### Table of maximum atomic spin moment and gap between filled and empty levels for yttrium-doped crystals

Calculations with HSE06 in the unnamed code were carried out for 7 yttrium-doped crystals, and the resulting maximum atomic spin moment and gap between filled and empty levels are collected in the table. Geometries were taken from a previous relaxation with r2SCAN.

| crystal | crystal structure | defect | max. spin moment of an atom (μB) | gap between filled and empty levels (eV) |
|---|---|---|---|---|
| Ta2O5 | Cmmm | Y-doped, cell of 28 atoms | 0.56 | 0.2 |
| ZrO2 | Pca2_1 | Y-doped, cell of 24 atoms | 0.47 | 1.3 |
| SrO2 | Cmcm | Y-doped, cell of 36 atoms | 0.50 | 3.0 |
| LiNbO3 | R3c | Y-doped, cell of 40 atoms | 0.79 | 2.0 |
| MgO2 | Pa-3 | Y-doped, cell of 48 atoms | 0.07 | 0.0 |
| CaSO4 | Cmcm | Y-doped, cell of 48 atoms | 0.39 | 1.0 |
| Hf3TiO8 | P-43m | Y-doped, cell of 48 atoms | 0.05 | 0.0 |

Where a crystal has a larger maximum atomic spin moment than another, its gap between filled and empty levels is in most cases larger as well. A counterexample is given by Y-doped Ta2O5 and Y-doped ZrO2. Although Y-doped Ta2O5 has the larger maximum atomic spin moment (0.56 μB against 0.47 μB), a smaller gap between filled and empty levels is obtained for it (0.2 eV against 1.3 eV). The largest maximum atomic spin moment in the table is found for Y-doped LiNbO3 (0.79 μB), and the smallest maximum atomic spin moment for Y-doped Hf3TiO8 (0.05 μB).